I calculated the mean nearest-neighbour distance, work function and surface energy of 7 films with (10-10) faces with PBEsol, using the unnamed plane-wave code, and the values are collected below.

```
crystal,crystal structure,film,mean nearest-neighbour distance (Å),work function (eV),surface energy (J/m²)
Mo2C(10-10),P-31m,9.0 Å,2.0504,4.51,3.5
Zr2CN(10-10),R-3m,4.7 Å,2.1113,4.13,3.4
VP(10-10),NiAs type,13.4 Å,2.3374,4.81,1.9
GaCuO2(10-10),R-3m,6.0 Å,1.8278,5.89,1.7
CdCN2(10-10),R-3m,5.1 Å,1.4505,4.71,0.9
Pd3PtTe4(10-10),P-3m1,10.8 Å,2.7292,4.75,0.6
Ba2TiMnSe6(10-10),P-3m1,6.0 Å,2.6153,3.98,0.3
```

At the top of the range in work function is GaCuO2(10-10) with 5.89 eV, at the bottom Ba2TiMnSe6(10-10) with 3.98 eV. The work function and the mean nearest-neighbour distance do not appear to be related in any clear way here.